The following table holds calculated values. It gives the mean nearest-neighbour distance, formation energy and band gap for 14 crystals that contain oxygen. The calculations used SCAN in VASP.

```
crystal,structure,mean nearest-neighbour distance (Å),formation energy (eV/atom),band gap (eV)
HfO2,P4_2/nmc,2.0358,-3.879,5.3
ZrHfO4,P-4m2,2.0549,-3.850,4.9
LaTiAl2O6,P-3m1,1.9214,-3.225,0.0
Ba2TiSnO6,Fm-3m,2.1710,-3.016,3.4
LaMgAlO4,I4mm,1.8719,-2.784,3.2
KYSn2O6,Amm2,2.1285,-2.363,2.2
SnSiO4,Pmmm,1.8703,-2.192,2.6
GeO2,I4_1/amd,1.8759,-1.787,3.1
Ca3ZnO,Pm-3m,2.5999,-1.363,0.0
Sr3ZnO,Pm-3m,2.7865,-1.224,0.0
Zr2Hf2O,P4/mmm,2.4239,-1.193,0.0
Ba3ZnO,Pm-3m,2.9483,-1.166,0.0
Mg3Zn3Se4O2,R32,2.2617,-1.074,0.0
RhAgO2,R-3m,2.1851,-0.669,0.5
```

Where the formation energy is higher, the band gap is usually smaller. GeO2 and LaTiAl2O6 form an exception. GeO2 has the higher formation energy of the two, with -1.787 eV/atom against -3.225 eV/atom. Its band gap, however, is larger, with 3.1 eV against 0.0 eV. Of the crystals in the table, 4 contain zinc. For these, the band gap averages 0.0 eV. For the rest, it averages 2.5 eV.

A calculated result does not prove that a crystal can be made. Some of these crystals exist only on paper.